A table of defect formation energy and outward shift of the neighbours for point defects in crystals that contain aluminium

Here we compare 10 point defects in crystals that contain aluminium by their defect formation energy and outward shift of the neighbours. Every value comes from a PBE calculation in VASP.

| crystal | crystal structure | defect | defect formation energy (eV) | mean outward shift of neighbours (Å) |
|---|---|---|---|---|
| AlGa3O6 | R3 | Al-on-Ga antisite (site 3 of 3), cell of 40 atoms | −2.88 | −0.06 |
| Al6GaAs7 | R3m | Ga-on-Al antisite (site 2 of 6), cell of 42 atoms | 0.30 | 0.01 |
| AlInCu2O4 | P-3m1 | Cu-on-In antisite, cell of 32 atoms | 2.06 | −0.08 |
| AlInAsP | P3m1 | P-on-Al antisite, cell of 36 atoms | 2.47 | 0.03 |
| Ti4AlCdC2 | P-6m2 | Al vacancy, cell of 31 atoms | 2.82 | 0.01 |
| AlCuSe2 | I-42d | Se vacancy, cell of 31 atoms | 3.07 | 0.09 |
| AlInCdO4 | R3m | O vacancy (site 2 of 4), cell of 27 atoms | 3.97 | 0.26 |
| Al2GaN3 | Cm | N vacancy (site 6 of 6), cell of 23 atoms | 5.04 | −0.03 |
| ScAlO3 | R3c | Al vacancy, cell of 39 atoms | 11.64 | 0.19 |
| Al3GaO6 | Cm | Al vacancy (site 1 of 3), cell of 29 atoms | 11.82 | 0.16 |

- Crystals with a larger outward shift of the neighbours mostly have a higher defect formation energy as well.
- With an outward shift of the neighbours of 0.03 Å, the P-on-Al antisite in AlInAsP outranks the N vacancy in Al2GaN3 at −0.03 Å. Its defect formation energy, however, comes out lower: 2.47 eV for the P-on-Al antisite in AlInAsP against 5.04 eV for the N vacancy in Al2GaN3.
- The O vacancy in AlInCdO4 has the largest outward shift of the neighbours in the table, 0.26 Å, while the Cu-on-In antisite in AlInCu2O4 has the smallest, −0.08 Å.